Computed formation energies of crystals that contain gallium

The table lists 11 crystals that contain gallium with their formation energies, calculated with PBE in GPAW. Unlike the other columns, the mean atomic mass comes directly from the formula, not from the calculations.

| crystal | structure | formation energy (eV/atom) | mean atomic mass (u) |
|---|---|---|---|
| GaAuBi2 | P4/mmm | 0.0691 | 171.2 |
| AlGaBi2 | P3m1 | 0.0362 | 128.7 |
| Zn3Ga3Pt4 | P2/m | −0.5237 | 118.6 |
| GaIn10Sn | C2 | 0.0221 | 111.4 |
| AlGa6Sb7 | Cm | −0.1731 | 92.7 |
| Ga3Ge2BiSe8 | C222 | −0.2405 | 85.4 |
| MnGa4 | Im-3m | −0.1905 | 66.8 |
| LiGa2Pd | Heusler | −0.5271 | 63.2 |
| Ti4Ga2Fe5Co | Amm2 | −0.3709 | 55.8 |
| Nb2Al5Ga | C222 | −0.4048 | 48.8 |
| AlGa4InN6 | Cm | −0.4395 | 42.1 |

A higher formation energy tends to go with a higher mean atomic mass in this table. For MnGa4 and Zn3Ga3Pt4, the formation energy is −0.1905 eV/atom and −0.5237 eV/atom, and the mean atomic mass is 66.8 u and 118.6 u. Here the crystal with the higher formation energy has the lower mean atomic mass, against the tendency. A mean formation energy of −0.0451 eV/atom holds for the 3 crystals that contain bismuth, against −0.3259 eV/atom for the rest. Among these crystals, LiGa2Pd has the lowest formation energy, −0.5271 eV/atom, while that of GaAuBi2 is highest, 0.0691 eV/atom.